Transverse speed of sound, elastic constant C33 and elastic constant C44 of crystals of space group P-3m1

We calculated transverse speed of sound, elastic constant C33 and elastic constant C44 for 14 crystals of space group P-3m1 with MACE-MPA-0, using MACE 0.3.16, and put the results in the table below.

| crystal | transverse speed of sound (km/s) | C33 (GPa) | C44 (GPa) |
|---|---|---|---|
| ScFeAu2O4 | 2.21 | 344.9 | 23 |
| Sn3SeS2 | 1.94 | 69.4 | 33 |
| CoCu5 | 2.43 | 247.0 | 43 |
| Ba3Ru2SnO9 | 3.04 | 237.3 | 59 |
| Ti4In2CO | 3.21 | 254.0 | 65 |
| FeNi4Pd | 2.94 | 358.8 | 73 |
| Ta2Co3Si4 | 2.72 | 301.0 | 73 |
| Lu2O3 | 2.30 | 210.5 | 89 |
| TiAl2Ru3 | 3.82 | 357.9 | 129 |
| LuYAl2O6 | 3.80 | 273.9 | 139 |
| ZrHf3Nb2N6 | 3.30 | 387.3 | 153 |
| NbMo2N3 | 4.57 | 817.4 | 165 |
| WMo3N4 | 4.44 | 900.4 | 203 |
| HfTa2C3 | 4.05 | 638.0 | 247 |

There's a general trend here: the higher the elastic constant C44, the higher the transverse speed of sound, more or less. It doesn't hold for Lu2O3 compared with Ba3Ru2SnO9. Its elastic constant C44 is higher (89 GPa against 59 GPa), yet its transverse speed of sound, at 2.30 km/s, is lower than that of Ba3Ru2SnO9, at 3.04 km/s. ZrHf3Nb2N6 and TiAl2Ru3 don't follow it either: ZrHf3Nb2N6 has the higher elastic constant C44, 153 GPa to 129 GPa for TiAl2Ru3, but a transverse speed of sound of 3.30 km/s, which is lower than the 3.82 km/s of TiAl2Ru3. The 3 crystals that contain nitrogen have a mean transverse speed of sound of 4.10 km/s, the rest 2.95 km/s. NbMo2N3 has the highest transverse speed of sound here, 4.57 km/s. At the other end is Sn3SeS2, with 1.94 km/s.